### Calculated volumes per atom of crystals that contain mercury

The table lists volumes per atom for 18 crystals that contain mercury, calculated with PBEsol in GPAW. The mean atomic mass is not a calculated result. It follows from the chemical formula.

```
crystal	mean atomic mass (u)	volume per atom (Å³)
Sr2HgH6 (I4/mmm)	42.43	12.5
HgPdP4 (Pc)	71.82	18.1
ZnBeHgS3 (P3m1)	61.86	19.4
Hg4SeS3 (Pmmm)	122.19	21.1
NaScInHg (P4/nmm)	95.84	22.0
Zn2CdHgS4 (P3m1)	71.50	22.0
GaCuHg2Se4 (I-4)	106.29	25.1
CdHgS2 (P-4m2)	94.28	25.1
HgSe (P3_121)	139.78	25.2
CdHg3S4 (P3m1)	105.30	25.4
HgSnPbSe3 (P3m1)	127.24	25.7
ZnCdHgSe3 (Imm2)	102.55	26.3
Hg6TeS5 (P31m)	124.29	26.9
Hg2PbSeS2 (I-4m2)	125.25	29.6
HgZnTe2 (Pm)	130.29	30.9
Hg3Te2S (I-4m2)	148.17	31.4
Al2HgTe4 (I-4)	109.28	31.6
Cs4HgP2 (R-3m)	113.45	43.2
```

Of all entries, Cs4HgP2 has the largest volume per atom, 43.2 Å³, and Sr2HgH6 the smallest volume per atom, 12.5 Å³. Where the volume per atom is larger, the mean atomic mass is mostly higher as well. The tendency does not hold in every case. Compare Al2HgTe4 and HgSe: the former has the larger volume per atom (31.6 Å³ against 25.2 Å³), but its mean atomic mass is lower (109.28 u against 139.78 u). For CdHgS2 and HgSe, the volume per atom is 25.1 Å³ and 25.2 Å³ respectively, nearly the same, whereas the mean atomic mass is 94.28 u and 139.78 u. Among the 4 crystals that contain tellurium, the volume per atom averages 30.2 Å³. The other crystals average 24.3 Å³.